## Calculated volume per atom and formation energy of crystals that contain nickel

Using VASP 6.6.1 with PBE, volume per atom and formation energy were computed for 6 crystals that contain nickel, and these values make up the table below. Only the mean atomic mass was obtained without calculation, simply from the formula.

```json
[
  {"crystal": "MnNi5Pd6 (P4/mmm)", "volume per atom (Å³)": 13.5, "mean atomic mass (u)": 82.2, "formation energy (eV/atom)": 0.000},
  {"crystal": "NiSb (rock salt)", "volume per atom (Å³)": 18.2, "mean atomic mass (u)": 90.2, "formation energy (eV/atom)": -0.002},
  {"crystal": "Mg6Zn2Ni3Cu2 (I-43m)", "volume per atom (Å³)": 15.3, "mean atomic mass (u)": 44.6, "formation energy (eV/atom)": -0.078},
  {"crystal": "Al3NiW (I4mm)", "volume per atom (Å³)": 14.2, "mean atomic mass (u)": 64.7, "formation energy (eV/atom)": -0.165},
  {"crystal": "Ni2SO (R-3m)", "volume per atom (Å³)": 11.2, "mean atomic mass (u)": 41.4, "formation energy (eV/atom)": -0.365},
  {"crystal": "PrNi2Sb2 (P4/nmm)", "volume per atom (Å³)": 20.2, "mean atomic mass (u)": 100.4, "formation energy (eV/atom)": -0.647}
]
```

Of all entries, PrNi2Sb2 shows the largest volume per atom (20.2 Å³), while Ni2SO shows the smallest (11.2 Å³). If the rows are compared pairwise, the one with the higher mean atomic mass usually also has the larger volume per atom. Compare MnNi5Pd6 with Mg6Zn2Ni3Cu2. With 82.2 u against 44.6 u, MnNi5Pd6 has the higher mean atomic mass, and still its volume per atom is smaller: 13.5 Å³ against 15.3 Å³. Since PBE usually gives volumes slightly above the measured ones, its densities are slightly too low.